The density and mean nearest-neighbour distance of 13 crystals that contain tin are listed below. They were computed with VASP, using AM05. Unlike the other columns, the mean atomic mass comes from the formula alone.

```
crystal	density (g/cm³)	mean nearest-neighbour distance (Å)	mean atomic mass (u)
AuPtSnBi (P3m1)	13.2	2.75	179.9
InAu2Sn (P-6m2)	11.9	2.81	156.9
PtSn2 (fluorite)	10.7	2.79	144.2
Ge3SnTe4 (Cm)	6.4	2.87	105.9
GeSnPbC (P3m1)	7.6	2.37	102.6
TaGeSnC (Pmm2)	8.3	2.24	96.1
GeSn (P2)	7.0	2.77	95.7
V2Sn (I4/mmm)	8.0	2.62	73.5
HfSnO4 (Pmma)	4.9	1.97	60.2
Hf4TiSiGeSnO16 (Pmmm)	7.6	1.93	51.6
Zr3SnO8 (Pm-3m)	6.6	2.20	43.4
Ca2TiSnO6 (P4/mmm)	4.6	2.10	34.3
Si3SnO8 (Pmmm)	5.1	1.81	27.6
```

The mean atomic mass and the density tend to rise together. Where the mean atomic mass is higher, the density is mostly higher too. Compare Ge3SnTe4 with V2Sn. The mean atomic mass is higher for Ge3SnTe4 (105.9 u) than for V2Sn (73.5 u). Still, the density of Ge3SnTe4 is lower, at 6.4 g/cm³ against 8.0 g/cm³.

The atoms of Ge3SnTe4 occupy more space than those of V2Sn, at 27.6 Å³ against 15.3 Å³ per atom. This outweighs their greater mass. So Ge3SnTe4 is the less dense crystal. The mean density is 5.8 g/cm³ for the 5 crystals that contain oxygen. It is 9.1 g/cm³ for the remaining crystals. The density is highest for AuPtSnBi, with 13.2 g/cm³. It is lowest for Ca2TiSnO6, with 4.6 g/cm³.